A table of band gaps for crystals that contain arsenic

To get a feel for how such data can be read, we start from a table of 9 crystals that contain arsenic. Their band gaps were calculated with revTPSS in VASP. The structures used here were not relaxed with the same method but had been relaxed beforehand with r2SCAN. The mean atomic mass in the table is not a result of the calculations. It follows directly from the chemical formula.

```
crystal       structure  mean atomic mass (u)  band gap (eV)
Lu4AsPSe3         P-6m2                115.85           0.00
CoPdBiAs           Pmm2                112.31           0.00
TaNb2MoAs8           Pm                 88.51           0.00
Ga4In4As7P           Pm                 80.85           0.15
ZnSnAsP      I2_12_12_1                 72.50           0.48
Mg3BiAs2P         P-6m2                 66.10           0.00
Ca4As2Se          P-6m2                 55.59           0.19
VZnAsO6              Cm                 31.92           2.29
Zn4AsPH2O10          P1                 29.41           2.98
```

Averaged over the 3 crystals that contain zinc, the band gap is 1.92 eV. For all the other crystals, the average is 0.06 eV. In most cases, the crystal with the larger band gap of a pair is also the one whose mean atomic mass is lower, so one property tends to fall as the other rises. Not every pair follows the trend, however. Ga4In4As7P has a larger band gap than Mg3BiAs2P, with 0.15 eV compared with 0.00 eV, but its mean atomic mass of 80.85 u is higher than the 66.10 u of Mg3BiAs2P.